Below are 16 crystals that contain aluminium with their longitudinal speed of sound and bulk modulus. All values are calculated: GFN1-xTB, run in tblite 0.8.0.

```
crystal           longitudinal speed of sound (km/s)  bulk modulus (GPa)
GaAlAs2 (Pmn2_1)                                4.73               61.41
Al2Ga3InP6 (Cm)                                 5.86               70.77
Al4GaAs5 (Cm)                                   4.97               64.51
Al2AsP (P-6m2)                                  5.62               84.21
Al4As3P (Amm2)                                  5.58               67.95
Al5As2P3 (Imm2)                                 6.26               68.85
Al3Ga4As7 (R3m)                                 4.66               60.12
Al2GaAs2P (P1)                                  5.31               66.39
Al2InAsP2 (Imm2)                                5.32               67.70
Al3As2P (Cc)                                    5.74               68.63
Al3Ga2As4P (R3m)                                5.06               63.75
AlGa3As2P2 (Pm)                                 5.09               61.34
Al4GaP5 (R3m)                                   6.84               68.61
AlGa3InP5 (R3m)                                 5.67               70.76
Al2In3P5 (R3m)                                  5.28               67.83
Ga3AlAs4 (P-4m2)                                4.23               50.63
```

The bulk modulus and the longitudinal speed of sound tend to rise together in this table. Al2AsP and Al4GaP5 go against this. Al2AsP has the higher bulk modulus (84.21 GPa against 68.61 GPa), yet its longitudinal speed of sound is lower: 5.62 km/s against 6.84 km/s. Al2AsP has the highest bulk modulus in the table, 84.21 GPa. Ga3AlAs4 has the lowest, 50.63 GPa. Compare Al2InAsP2 and Al4GaP5: bulk modulus 67.70 GPa and 68.61 GPa, nearly equal. Longitudinal speed of sound 5.32 km/s and 6.84 km/s, clearly apart. I split the table: 12 crystals contain phosphorus, with a mean bulk modulus of 68.90 GPa. The rest have a mean of 59.17 GPa.

Whether each of these crystals can be made is open. Calculations of this kind do not answer it, and some crystals are purely theoretical.